Here we compare longitudinal speed of sound and transverse speed of sound for 9 crystals of space group P2/m. The values come from calculations with PBE, run in the unnamed code.

| crystal | longitudinal speed of sound (km/s) | transverse speed of sound (km/s) |
|---|---|---|
| Hf3GeO8 | 6.4 | 3.480 |
| Ca3Mg3N4 | 7.1 | 3.958 |
| Mg3Zn3N4 | 6.0 | 3.048 |
| NbMo5 | 6.3 | 3.311 |
| Ti3GeO8 | 8.8 | 4.959 |
| Sc5InN6 | 8.6 | 5.199 |
| Zr3GeO8 | 7.8 | 4.199 |
| TaVW2 | 4.7 | 2.190 |
| Zr2HfN3 | 7.0 | 4.000 |

At the top of the range is Sc5InN6, with the highest transverse speed of sound: 5.199 km/s. At the bottom is TaVW2, with 2.190 km/s. Look at transverse speed of sound and longitudinal speed of sound side by side. A higher transverse speed of sound usually comes with a higher longitudinal speed of sound. Take Sc5InN6 and Ti3GeO8. Sc5InN6 has the higher transverse speed of sound, 5.199 km/s against 4.959 km/s. But its longitudinal speed of sound is lower, 8.6 km/s against 8.8 km/s. Replace one element by the next one down its group: Ti3GeO8 4.959 km/s, Zr3GeO8 4.199 km/s, Hf3GeO8 3.480 km/s. Each step lowers the transverse speed of sound.